Calculations with PET-MAD-S 1.6 in UPET 0.3.1 give the Debye temperature and elastic constant C11 of 17 crystals that contain lead. The table collects the results.

```
crystal             elastic Debye temperature (K)  C11 (GPa)
Si4GePb (P3m1)                              331.1        117
Al3Pd4Pb (R3)                               297.0        195
Si3Ge5Pb2 (I-4m2)                           266.5        108
Y3Ag3SiPb2 (P-62m)                          261.4        125
Li2MgPb (P6_3/mmc)                          250.6         78
K2SnPbH6 (P4/mmm)                           241.9         66
ZnPbS2 (R-3m)                               223.5        101
SnPb6S7 (R-3m)                              219.0         91
PbS (rock salt)                             213.9        131
OsPb (P2_13)                                189.7        205
Pb3Se2S (P-3m1)                             189.4         81
Mg2Pb (CdI2 type)                           188.3         60
Pb3TeSeS (P3m1)                             183.7         77
SnPb5TeSe5 (P3m1)                           181.0         74
K2PbBr6 (P4/mnc)                            126.1         22
BaPtPb (P2_13)                              115.7         59
HgPbBi2 (P3m1)                               86.8         53
```

The Debye temperature reaches its maximum for Si4GePb and its minimum for HgPbBi2. The two values are 331.1 K and 86.8 K. A trend is visible. Crystals with a higher Debye temperature mostly show a higher elastic constant C11.

Not every pair follows this. Si3Ge5Pb2 has a Debye temperature of 266.5 K, and OsPb one of 189.7 K. The elastic constant C11 of Si3Ge5Pb2 is lower, however, at 108 GPa compared with 205 GPa. Li2MgPb and PbS also run against the tendency. With 250.6 K, the Debye temperature of Li2MgPb is higher than the 213.9 K of PbS. The elastic constant C11 of Li2MgPb, at 78 GPa, is lower than that of PbS, at 131 GPa. Take OsPb, with a Debye temperature of 189.7 K, and Pb3Se2S, with 189.4 K. The two are close. The elastic constant C11, at 205 GPa and 81 GPa, is not.

A caution is in order. Calculations like these do not establish that each crystal can be made, and some exist only on paper.